**Table of ionisation energy and band gap for films with (110) faces**

Calculated values of ionisation energy and band gap for 6 films with (110) faces follow. Method: PBE+D3(BJ), program: VASP 6.6.1.

| crystal | crystal structure | film | ionisation energy (eV) | band gap (eV) |
|---|---|---|---|---|
| AlN(110) | rock salt | 8.6 Å | 4.489 | 1.010 |
| ZnS(110) | zinc blende | 5.7 Å | 5.962 | 2.454 |
| AlSb(110) | zinc blende | 19.5 Å | 4.792 | 0.607 |
| GaAs(110) | zinc blende | 10.1 Å | 4.872 | 0.757 |
| LiCl(110) | rock salt | 7.2 Å | 6.791 | 5.145 |
| ZnTe(110) | zinc blende | 10.9 Å | 5.122 | 1.713 |

As a rule, the entries with larger band gaps also show higher ionisation energies. AlN(110) and AlSb(110) go against this: AlN(110) has the larger band gap (1.010 eV against 0.607 eV), yet its ionisation energy is lower, 4.489 eV against 4.792 eV.